# Crystals of space group R3m: calculated band gaps

For 9 crystals of space group R3m, we calculated the band gaps with optB88-vdW, using SIESTA. The results are collected in the table below. The crystal structures had been relaxed with PBE before these calculations. Unlike the other columns, the mean atomic mass is fixed by the formula and was not calculated.

| crystal | band gap (eV) | mean atomic mass (u) |
|---|---|---|
| LuAuPF | 0.00 | 105 |
| Zn2Cd2Te3Se | 0.42 | 102 |
| LuAgPF | 0.44 | 83 |
| Ga3InAs4 | 0.00 | 78 |
| Ga3InP4 | 0.87 | 56 |
| Li2MgGe2Sn | 0.00 | 50 |
| LiInS2 | 0.61 | 46 |
| LiGaS2 | 0.63 | 35 |
| LiAlS2 | 1.62 | 25 |

The band gap falls steadily through the series LiAlS2 1.62 eV, LiGaS2 0.63 eV, LiInS2 0.61 eV, in which one element moves down its group. As a rule, though not without exceptions, the crystals with the larger band gaps show the lower mean atomic masses.

An example that departs from the trend is LuAgPF. Its band gap of 0.44 eV lies above the 0.00 eV of Li2MgGe2Sn, yet its mean atomic mass is higher: 83 u against 50 u. The tendency likewise fails for Zn2Cd2Te3Se and Ga3InAs4. At 0.42 eV, the band gap of Zn2Cd2Te3Se is larger than the 0.00 eV of Ga3InAs4, while its mean atomic mass, at 102 u, is higher than that of Ga3InAs4 (78 u). A mean band gap of 0.95 eV is found for the 3 crystals that contain sulfur, compared with 0.29 eV for the rest.